Values of density and mean nearest-neighbour distance across crystals of four elements

This table holds the density and mean nearest-neighbour distance for 8 crystals of four elements. None of it is measured: the numbers were computed with PBE+D3(BJ), using GPAW. Unlike the other columns, the mean atomic mass is simply worked out from the formula.

| crystal | density (g/cm³) | mean atomic mass (u) | mean nearest-neighbour distance (Å) |
|---|---|---|---|
| InSbTe2Se (R3m) | 6.572 | 114.2 | 2.92 |
| ReWSnSe6 (Cm) | 8.325 | 107.0 | 2.58 |
| NbBiSe2S2 (Pm) | 5.999 | 87.3 | 2.52 |
| ScVAs2Br2 (Pm) | 4.924 | 67.6 | 2.51 |
| PtReSe2S2 (P3m1) | 9.050 | 100.6 | 2.45 |
| Ta2WMoS8 (Cm) | 6.883 | 74.8 | 2.42 |
| ReMoSeS3 (P-6m2) | 7.237 | 76.2 | 2.42 |
| ZrP2H2O6 (P-3m1) | 2.974 | 22.8 | 1.54 |

No crystal in the table has a mean nearest-neighbour distance above that of InSbTe2Se (2.92 Å) or below that of ZrP2H2O6 (1.54 Å). On the whole, the mean atomic mass goes up as the mean nearest-neighbour distance goes up. Expect some exceptions. An exception to watch for is ScVAs2Br2. Its mean nearest-neighbour distance of 2.51 Å is above the 2.42 Å of ReMoSeS3, and still its mean atomic mass (67.6 u) is lower than that of ReMoSeS3 (76.2 u).